## Density and lattice parameter a of crystals of space group P2_13

Tabulated are calculated density and lattice parameter a (LDA, SIESTA) for 8 crystals of space group P2_13. The mean atomic mass is not a calculated result but follows from the formula.

| crystal | density (g/cm³) | a (Å) | mean atomic mass (u) |
|---|---|---|---|
| CoSi | 7.0 | 4.358 | 44 |
| MnSi | 6.3 | 4.435 | 42 |
| CoGe | 9.3 | 4.539 | 66 |
| RhSi | 8.6 | 4.657 | 65 |
| RuSi | 8.4 | 4.674 | 65 |
| IrSi | 14.0 | 4.709 | 110 |
| NiSbS | 7.2 | 5.809 | 71 |
| PdSbS | 7.5 | 6.133 | 87 |

The lattice parameter a is largest for PdSbS, at 6.133 Å, and smallest for CoSi, at 4.358 Å. Where the lattice parameter a is larger, the mean atomic mass is usually higher too. An exception is RuSi: its lattice parameter a is larger than that of CoGe (4.674 Å against 4.539 Å), yet its mean atomic mass is lower (65 u against 66 u). The lattice parameter a barely separates RuSi (4.674 Å) from IrSi (4.709 Å), whereas the mean atomic mass does: 65 u against 110 u. Down the group, the lattice parameter a rises at each step: CoSi 4.358 Å, RhSi 4.657 Å, IrSi 4.709 Å. The 5 crystals that contain silicon have a mean lattice parameter a of 4.567 Å, against 5.494 Å for the rest.

As LDA usually underestimates volumes slightly, the densities are likely slightly too high.